Results for crystals of the CsCl type that contain silicon: lattice parameter a and density

Calculations with PET-OMAD-S in UPET 0.3.1 give the lattice parameter a and density of 8 crystals of the CsCl type that contain silicon. The table collects the results. The column for mean atomic mass is taken from the formula alone, not from the calculations.

| crystal | a (Å) | mean atomic mass (u) | density (g/cm³) |
|---|---|---|---|
| IrSi | 2.97 | 110 | 13.911 |
| PtSi | 3.05 | 112 | 13.032 |
| SiPb | 3.58 | 118 | 8.494 |
| PdSi | 3.03 | 67 | 8.056 |
| FeSi | 2.73 | 42 | 6.830 |
| SiSn | 3.45 | 73 | 5.952 |
| CuSi | 2.96 | 46 | 5.880 |
| GaSi | 3.19 | 49 | 5.014 |

The mean atomic mass and the lattice parameter a tend to rise together. Where the mean atomic mass is higher, the lattice parameter a is mostly larger too. IrSi is an exception. Its mean atomic mass is higher than that of GaSi (110 u against 49 u). Yet its lattice parameter a, 2.97 Å, is smaller than that of GaSi, 3.19 Å.